## Computed maximum zone-centre phonon frequency without LO shift, elastic constant C44 and Young's modulus for crystals that contain zinc

The values in the table below are the maximum zone-centre phonon frequency without LO shift, elastic constant C44 and Young's modulus of 16 crystals that contain zinc, calculated with rigid-ion Morse using LAMMPS.

```
crystal       structure  max. phonon at Γ, no LO shift (cm⁻¹)  C44 (GPa)  Young's modulus (GPa)
CaZn2O3           I-4m2                                   611        1.9                  27.76
CaZn2O3          I4/mmm                                   681       20.3                 130.90
CaZn3O4           P-43m                                   646       28.2                  56.22
MgZnO2              R3m                                   647       29.3                  93.45
Mg2Zn3O5            R3m                                   710       29.9                  95.65
CaZn5O6            P31m                                   689       36.8                  86.43
MgZnO2             P3m1                                   637       40.8                  94.85
Zn4SiSnO8           I-4                                   846       48.9                  90.95
ZnSiO3              R3c                                   936       50.4                 198.33
CaZnFe4O8           R3m                                   829       51.4                 169.46
MgZnGe2O6            R3                                   865       60.0                 232.38
ZnO         zinc blende                                   472       68.9                 105.18
Zn4SiSnO8         F-43m                                   918       81.9                 139.54
Mg3ZnSi2O8         R-3m                                   883       95.9                 255.46
Mg4Zn3O7           R-3m                                   722      102.1                 264.75
Mg5Zn2O7         I4/mmm                                   697      109.9                 259.79
```

The Young's modulus follows the elastic constant C44 fairly well, in the sense that crystals whose elastic constant C44 is higher mostly have a higher Young's modulus too. Not every pair fits, though. Zn4SiSnO8 (I-4) has an elastic constant C44 of 48.9 GPa and CaZn2O3 (I4/mmm) one of 20.3 GPa, so Zn4SiSnO8 (I-4) is the one with the higher elastic constant C44, and still its Young's modulus of 90.95 GPa is lower than the 130.90 GPa of CaZn2O3 (I4/mmm).

The Young's modulus ranges from 27.76 GPa for CaZn2O3 (I-4m2) up to 264.75 GPa for Mg4Zn3O7. If you separate out the 7 crystals that contain magnesium, their mean Young's modulus is 185.19 GPa, against 111.64 GPa for the remaining ones.